Calculated values of mean nearest-neighbour distances for crystals that contain copper

Calculations with HSE06 in the unnamed code yield the mean nearest-neighbour distances for 15 crystals that contain copper. These values make up the table. No calculation enters the mean atomic mass. It is derived from the formula of each crystal.

```
crystal       structure  mean atomic mass (u)  mean nearest-neighbour distance (Å)
Sc2CuO4          I4/mmm                    31                                 2.00
CaCuO2           P4/mmm                    34                                 2.06
CuSiP2            I-42d                    38                                 2.26
Cu2C       antifluorite                    46                                 2.15
Cu2O              Pn-3m                    48                                 1.85
KCu4S3           P4/mmm                    49                                 2.46
Cu2S              Pn-3m                    53                                 2.15
Cu2ZnSnS4         I-42m                    55                                 2.34
Lu2CuO4          I4/mmm                    68                                 2.08
Cu2Se             Pn-3m                    69                                 2.27
InCu5             P-62m                    72                                 2.62
AlCuRu2         Heusler                    73                                 2.56
HfCu2P2           P-3m1                    74                                 2.39
AlCuPd2          I4/mmm                    76                                 2.62
AlCuPt2          I4/mmm                   120                                 2.64
```

Of all crystals in the table, AlCuPt2 has the largest mean nearest-neighbour distance, at 2.64 Å. The smallest mean nearest-neighbour distance belongs to Cu2O, at 1.85 Å. Crystals with a higher mean atomic mass tend to have a larger mean nearest-neighbour distance as well. One exception is Lu2CuO4. Its mean atomic mass of 68 u exceeds the 38 u of CuSiP2, but its mean nearest-neighbour distance (2.08 Å) is smaller than that of CuSiP2 (2.26 Å). Down the group, the mean nearest-neighbour distance increases without interruption: Cu2O 1.85 Å, Cu2S 2.15 Å, Cu2Se 2.27 Å.